### Crystals that contain indium compared by Fermi velocities

The following table gives calculated Fermi velocities for 10 crystals that contain indium. The calculations used r2SCAN and were carried out in VASP 6.6.1. Do not count the mean atomic mass among the computed results. It is fixed by the formula.

| crystal | structure | mean Fermi velocity (×10⁵ m/s) | mean atomic mass (u) |
|---|---|---|---|
| InCd2Ag | F-43m | 13.53 | 112 |
| InAu | P4/mmm | 12.85 | 156 |
| InAg | P3m1 | 9.96 | 111 |
| InP | rock salt | 6.98 | 73 |
| InPbO2 | P4/mmm | 5.29 | 89 |
| GdIn | CsCl type | 5.20 | 136 |
| In2CO | P3m1 | 4.34 | 64 |
| InCuSe2 | R-3m | 4.32 | 84 |
| CuInS2 | R-3m | 3.35 | 61 |
| TiInFeCo | F-43m | 1.83 | 69 |

Of the crystals listed, InCd2Ag has the highest Fermi velocity (13.53 ×10⁵ m/s) and TiInFeCo has the lowest Fermi velocity (1.83 ×10⁵ m/s). Sorting by mean atomic mass and by Fermi velocity gives broadly similar orders, since crystals with a higher mean atomic mass tend to have a higher Fermi velocity. When GdIn and InAg are compared, the tendency is reversed: GdIn has the higher mean atomic mass, 136 u against 111 u, yet its Fermi velocity is lower, 5.20 ×10⁵ m/s against 9.96 ×10⁵ m/s.